### Calculated volume per atom and minimum direct gap of crystals of space group Cm

Here 6 crystals of space group Cm are set out with their volume per atom and minimum direct gap. None of these figures is measured: each was computed with PBE+D3(BJ) in GPAW 26.7.0.

| crystal | volume per atom (Å³) | minimum direct gap (eV) |
|---|---|---|
| W4SeS7 | 17.7 | 1.44 |
| Cd4SeS3 | 25.8 | 0.96 |
| AlCuI3Br | 29.4 | 0.89 |
| Bi4Te3S3 | 29.1 | 0.45 |
| Sc2Bi2Te3Se3 | 28.4 | 0.41 |
| Bi2IBr | 37.1 | 0.41 |

As a general tendency, where the minimum direct gap is larger, the volume per atom is smaller. Compare AlCuI3Br with Sc2Bi2Te3Se3: AlCuI3Br has the larger minimum direct gap, 0.89 eV as against 0.41 eV, and yet its volume per atom (29.4 Å³) is larger than that of Sc2Bi2Te3Se3 (28.4 Å³).

Of the crystals listed, 3 contain selenium. Their mean volume per atom is 24.0 Å³, against 31.9 Å³ for the others. Of all the crystals listed, Bi2IBr has the largest volume per atom (37.1 Å³) and W4SeS7 the smallest (17.7 Å³).